# Young's modulus, elastic constant C44 and elastic constant C11 of crystals that contain lithium: Calculated Values

Calculated with PET-MAD-S 1.6 in UPET 0.3.1, the Young's modulus, elastic constant C44 and elastic constant C11 of 11 crystals that contain lithium are collected in the table below.

```
crystal              structure  Young's modulus (GPa)  C44 (GPa)  C11 (GPa)
LiAlAg2                Heusler                     96         62      100.0
BaLiH3        cubic perovskite                     90         48       81.7
LiMg7                    Im-3m                     46         42       40.7
Li2AlInS4                  I-4                     55         32       60.0
LiZnPSe4                   I-4                     39         23       46.2
LiCdCu2               P6_3/mmc                     59         21       82.4
Li3Ag                    Fm-3m                     23         21       27.8
Li2TaNbN2Cl2             P-6m2                    102         18      237.3
Li3Mg                    Fm-3m                     17         13       19.4
Li4CdP2                   R-3m                     57         12       75.2
CsLiTeO4                   I-4                     31          7       54.1
```

- Where the elastic constant C11 is higher, the Young's modulus is usually higher too.
- The tendency fails for CsLiTeO4 and LiMg7. Although CsLiTeO4 has the higher elastic constant C11, 54.1 GPa against 40.7 GPa, its Young's modulus of 31 GPa is lower than the 46 GPa of LiMg7.
- The elastic constant C11 ranges from 19.4 GPa for Li3Mg to 237.3 GPa for Li2TaNbN2Cl2.